Calculated mean nearest-neighbour distance and band gap of crystals of space group Ima2

The table lists the mean nearest-neighbour distance and band gap of 6 crystals of space group Ima2. All values were calculated with rev-vdW-DF2 in VASP.

```
crystal  mean nearest-neighbour distance (Å)  band gap (eV)
Au2WS4                                  2.27          0.000
GePBr                                   2.38          0.000
SiTeS                                   2.29          0.761
SiPBr                                   2.27          0.890
SiSeS                                   2.20          1.943
BeBrCl                                  2.09          5.625
```

The band gap and the mean nearest-neighbour distance tend to move in opposite directions. A crystal with a larger band gap usually has a smaller mean nearest-neighbour distance. An exception is SiTeS. Its band gap is larger than that of Au2WS4, at 0.761 eV against 0.000 eV. Its mean nearest-neighbour distance is larger, though, at 2.29 Å against 2.27 Å.